# Electron affinity, ionisation energy and band gap across films that contain iodine

This table gives calculated electron affinity, ionisation energy and band gap for 6 films that contain iodine. The calculations used r2SCAN+D4 and were run in VASP. Before the calculations, each structure was relaxed with PBEsol.

\begin{tabular}{lrrrrr}
\hline
crystal & crystal structure & film & electron affinity (eV) & ionisation energy (eV) & band gap (eV) \\
\hline
Ba2ICl3(001) & – & 9 Å, I at the surface & 1.940 & 6.726 & 4.8 \\
KNa2I3(001) & – & 10 Å, Na at the surface & 2.152 & 6.411 & 4.3 \\
KI(001) & – & 10 Å, K at the surface & 1.186 & 5.950 & 4.8 \\
Rb2KI3(001) & – & 10 Å, Rb at the surface & 0.969 & 5.686 & 4.7 \\
RbI(110) & CsCl type & 18.5 Å & 1.194 & 5.181 & 4.0 \\
Cs2KI3(001) & – & 10 Å, Cs at the surface & 0.562 & 4.974 & 4.4 \\
\hline
\end{tabular}

By electron affinity, KNa2I3(001) comes out on top with 2.152 eV and Cs2KI3(001) at the bottom with 0.562 eV. As a rule, a larger electron affinity comes with a higher ionisation energy here, with some exceptions. KNa2I3(001) and Ba2ICl3(001) go against this. KNa2I3(001) has the larger electron affinity (2.152 eV against 1.940 eV), yet its ionisation energy is lower (6.411 eV against 6.726 eV).